Each row is one of 13 crystals of space group I4/mmm. The columns give basal-plane phonon-limited resistivity at 300 K and basal-plane Drude plasma energy. Every value was calculated with r2SCAN, using the unnamed code.

<table>
<tr><th>crystal</th><th>basal-plane phonon-limited resistivity at 300 K (μΩ cm)</th><th>basal-plane Drude plasma energy (eV)</th></tr>
<tr><td>ZrCo2Si2</td><td>18</td><td>3.7</td></tr>
<tr><td>ZrNi2Si2</td><td>16</td><td>4.7</td></tr>
<tr><td>V2Ga</td><td>21</td><td>4.7</td></tr>
<tr><td>TiGa3</td><td>12</td><td>5.0</td></tr>
<tr><td>Zr3C2N</td><td>16</td><td>5.4</td></tr>
<tr><td>Cu3Pt</td><td>3</td><td>6.4</td></tr>
<tr><td>Pt3Re</td><td>9</td><td>6.8</td></tr>
<tr><td>Cu3Sn</td><td>5</td><td>7.8</td></tr>
<tr><td>Ta3Nb2</td><td>17</td><td>8.8</td></tr>
<tr><td>Cu2Ag</td><td>2</td><td>8.8</td></tr>
<tr><td>Cu3Ag</td><td>2</td><td>9.0</td></tr>
<tr><td>PtRh3</td><td>6</td><td>9.1</td></tr>
<tr><td>Al3Cu</td><td>4</td><td>10.8</td></tr>
</table>

No crystal here exceeds Al3Cu in basal-plane Drude plasma energy, at 10.8 eV. None falls below ZrCo2Si2, at 3.7 eV. The basal-plane phonon-limited resistivity at 300 K and the basal-plane Drude plasma energy tend to move in opposite directions. Crystals with a higher basal-plane phonon-limited resistivity at 300 K mostly have a lower basal-plane Drude plasma energy. Ta3Nb2 and Cu3Pt form an exception. Ta3Nb2 has a higher basal-plane phonon-limited resistivity at 300 K (17 μΩ cm against 3 μΩ cm). Its basal-plane Drude plasma energy is higher all the same (8.8 eV against 6.4 eV). PtRh3 and Cu2Ag form another exception. PtRh3 has the higher basal-plane phonon-limited resistivity at 300 K, at 6 μΩ cm against 2 μΩ cm. Yet its basal-plane Drude plasma energy is higher, at 9.1 eV against 8.8 eV. A mean basal-plane Drude plasma energy of 4.6 eV holds for the 3 crystals that contain zirconium. The remaining ones average 7.7 eV.